Static permittivity, maximum zone-centre phonon frequency without LO shift and minimum direct gap of crystals of space group R3c

The table lists the static permittivity, maximum zone-centre phonon frequency without LO shift and minimum direct gap of 9 crystals of space group R3c, as calculated with PBE in VASP.

```
crystal,static relative permittivity,"max. phonon at Γ, no LO shift (cm⁻¹)",minimum direct gap (eV)
GaInO3,16,603.61,1.5
ScInO3,18,611.56,2.7
HfZnO3,35,736.42,3.4
ZrZnO3,41,710.33,3.6
AlGaO3,13,683.79,3.7
LiTaO3,43,885.88,3.7
MgZrO3,20,715.75,4.7
ScAlO3,16,674.32,4.8
MgHfO3,18,743.01,5.2
```

Crystals with a higher static permittivity tend to have a higher maximum zone-centre phonon frequency without LO shift as well. An exception is formed by ZrZnO3 and MgHfO3: the static permittivity of ZrZnO3 (41) is higher than that of MgHfO3 (18), yet its maximum zone-centre phonon frequency without LO shift (710.33 cm⁻¹) is lower than that of MgHfO3 (743.01 cm⁻¹). The highest maximum zone-centre phonon frequency without LO shift in the table is found for LiTaO3 (885.88 cm⁻¹), the lowest for GaInO3 (603.61 cm⁻¹).